Calculated minimum direct gaps for crystals of two elements

The table below lists minimum direct gaps for 12 crystals of two elements, calculated with revPBE in PySCF. Structural relaxation was done beforehand with PBEsol. The mean atomic masses were worked out from the formulas alone.

```
crystal    structure  minimum direct gap (eV)  mean atomic mass (u)
ZnSe     zinc blende                      1.4                    72
AgCl        wurtzite                      1.3                    72
RuSi           P2_13                      0.3                    65
SiGe           P-6m2                      0.7                    50
SnO2          P3_221                      2.0                    50
ZnS      zinc blende                      2.3                    49
Si5Ge3          Pmm2                      0.6                    45
GeO2          P3_221                      3.5                    35
K2S3          Cmc2_1                      1.4                    35
TiO2          P3_221                      3.5                    27
Si3N4         P6_3/m                      4.5                    20
SiO2        P4_12_12                      7.0                    20
```

Broadly, a larger minimum direct gap comes with a lower mean atomic mass in this table, although the pattern is not strict. The tendency does not hold for ZnSe and Si5Ge3. Although ZnSe has the larger minimum direct gap, 1.4 eV compared with 0.6 eV, its mean atomic mass of 72 u is higher than the 45 u of Si5Ge3. Averaged over the 4 crystals that contain oxygen, the minimum direct gap is 4.0 eV. For the rest it is 1.6 eV.